## Calculated shear moduli for crystals of four elements

We calculated the shear moduli of 10 crystals of four elements with PET-MAD-S 1.6+D3(BJ), using UPET, and list them in the table. The mean atomic mass in the table is not a result of the calculations but follows directly from the formula.

| crystal | shear modulus (GPa) | mean atomic mass (u) |
|---|---|---|
| YSc3In2N6 (Pmm2) | 122 | 44.8 |
| YSc2GaN4 (R3m) | 114 | 38.1 |
| Sr2TaInN4 (C2/m) | 98 | 65.9 |
| Cs2TaNbS6 (Fm-3m) | 53 | 73.2 |
| Ga3In2SbAs4 (I-4m2) | 31 | 86.0 |
| Al3GaIn4Sb8 (I-4m2) | 23 | 99.0 |
| BiSb3Te2Se4 (Pm) | 19 | 114.5 |
| GeSn2Se3S3 (P31m) | 19 | 71.5 |
| GeSnSb4Te8 (Cm) | 17 | 121.4 |
| InBiSb4Te9 (Cm) | 17 | 130.6 |

The 3 crystals that contain nitrogen have a mean shear modulus of 111 GPa, against 26 GPa for the others. The mean atomic mass and the shear modulus largely run against each other: a higher mean atomic mass usually comes with a lower shear modulus. Not every pair fits, however. Compared with GeSn2Se3S3, Ga3In2SbAs4 has the higher mean atomic mass, 86.0 u against 71.5 u, and still its shear modulus of 31 GPa is higher than the 19 GPa of GeSn2Se3S3.